**Table of maximum gap near the Fermi level and substitution energy for point defects in crystals that contain potassium**

The table lists the maximum gap near the Fermi level and substitution energy of 13 point defects in crystals that contain potassium, calculated with r2SCAN in VASP.

```
crystal    crystal structure                      defect  max. gap near the Fermi level (eV)  substitution energy (eV)
KNbO3                   Amm2  Ge-doped, cell of 40 atoms                               2.280                      7.09
KNa2AsO4               I-42m  Sn-doped, cell of 32 atoms                               3.730                      3.65
KLaTi2O6              P4/mmm  Cl-doped, cell of 40 atoms                               2.401                      3.47
KBr                CsCl type  Se-doped, cell of 32 atoms                               3.843                      3.14
KHF2                  I4/mcm  Ca-doped, cell of 32 atoms                               7.575                      1.18
KInP2S7                   C2  Ge-doped, cell of 33 atoms                               2.415                      1.11
KBrO3                    R3m  Na-doped, cell of 35 atoms                               4.043                      0.62
KMgF3       cubic perovskite  Na-doped, cell of 35 atoms                               8.109                      0.57
KGa3                    F222  Hg-doped, cell of 24 atoms                               0.237                      0.32
KNa4Cl5                 R-3m  Li-doped, cell of 30 atoms                               5.896                      0.20
KCSN                    Pbcm   O-doped, cell of 32 atoms                               1.886                     -0.60
K3NaSe2O8              P-3m1   V-doped, cell of 42 atoms                               4.418                     -3.96
K2NbBiO6               Fm-3m  Mo-doped, cell of 40 atoms                               0.572                     -5.71
```

Sorting by the maximum gap near the Fermi level does not give any clear pattern in the substitution energy. Highest value of maximum gap near the Fermi level: Na-doped KMgF3, 8.109 eV. Lowest value: Hg-doped KGa3, 0.237 eV. All defects are taken as neutral. Their energies are given for exchange of atoms with the pure elements.